Calculated values of the mean nearest-neighbour distance, Young's modulus and maximum zone-centre phonon frequency without LO shift for 8 crystals of space group Pmn2_1 are collected in the table. The calculations used PET-OMat-S in UPET.

| crystal | mean nearest-neighbour distance (Å) | Young's modulus (GPa) | max. phonon at Γ, no LO shift (cm⁻¹) |
|---|---|---|---|
| HfIrSi2 | 2.5612 | 146.6 | 371 |
| PtIrSiGe | 2.4645 | 213.3 | 381 |
| NbPd2MoSi2 | 2.4938 | 206.8 | 388 |
| Ti2CoNiGe2 | 2.4494 | 189.9 | 304 |
| TaNiSi2 | 2.4637 | 142.4 | 408 |
| HfVSi2 | 2.5028 | 240.1 | 436 |
| TiWN | 2.0838 | 326.9 | 632 |
| CrCo2ReP2 | 2.2313 | 287.2 | 442 |

In most cases, a crystal with a higher maximum zone-centre phonon frequency without LO shift also has a higher Young's modulus. Against this tendency, TaNiSi2 has a higher maximum zone-centre phonon frequency without LO shift than PtIrSiGe (408 cm⁻¹ against 381 cm⁻¹) and still a lower Young's modulus (142.4 GPa against 213.3 GPa). A mean Young's modulus of 189.8 GPa is found for the 5 crystals that contain silicon, and one of 268.0 GPa for the others.